For 15 crystals that contain oxygen, band gaps were calculated with GPAW 26.7.0 at the PBE level, and the results are collected below. The crystal structures used here had been relaxed beforehand with PBE+D3(BJ). Only the mean atomic mass does not come from the calculations, since it follows directly from the formula. Calculations with PBE tend to give band gaps below the measured ones.

| crystal | band gap (eV) | mean atomic mass (u) |
|---|---|---|
| LiHN2O6 (R32) | 0.000 | 13.20 |
| CaLi2SnO4 (P-3m1) | 0.000 | 29.58 |
| NiO2 (P-3m1) | 0.821 | 30.23 |
| Zr2SiGeO8 (Pmm2) | 1.591 | 34.26 |
| CuO (P6_3/mmc) | 0.000 | 39.77 |
| MoSO (P4/nmm) | 0.000 | 48.00 |
| Ta2Mo2O11 (R-3m) | 2.591 | 48.65 |
| ZnSnO2 (P4mm) | 1.463 | 54.02 |
| WMoO4 (Cm) | 0.798 | 57.30 |
| ScBiO3 (Pmm2) | 0.574 | 60.39 |
| MgPbO2 (P4mm) | 1.651 | 65.88 |
| YBiO3 (Pmm2) | 1.279 | 69.18 |
| As4TeSe4O (Cm) | 0.000 | 75.92 |
| SnPbO2 (P4mm) | 0.573 | 89.48 |
| Sb4TeSe4O (Cm) | 0.000 | 94.65 |

In this table, band gap and mean atomic mass show no clear relation to each other.